Calculated formation energies of crystals that contain copper

The 8 crystals that contain copper in the table are listed with their formation energies. These were obtained from calculations with PBE in Quantum ESPRESSO 7.5. Unlike the other columns, the mean atomic mass is fixed by the chemical formula.

```
crystal,mean atomic mass (u),formation energy (eV/atom)
ScGaCu2O4 (P312),38,-1.808
Sr2CuWS6 (Fm-3m),61,-0.832
InCuSeS (Cc),72,-0.463
NaCuO (half-Heusler),34,-0.434
YScCu2 (Heusler),65,-0.249
Zn8Cu5 (I-43m),65,-0.094
MnZn2Cu (P4/mmm),62,-0.021
CoNiCu2 (P2/m),61,0.142
```

Highest value of formation energy: CoNiCu2, 0.142 eV/atom. Lowest value: ScGaCu2O4, -1.808 eV/atom. Sorting by the mean atomic mass does not give any clear pattern in the formation energy. With mean atomic mass values of 61 u and 62 u, Sr2CuWS6 and MnZn2Cu are nearly alike in this respect, yet their formation energy is -0.832 eV/atom and -0.021 eV/atom, respectively.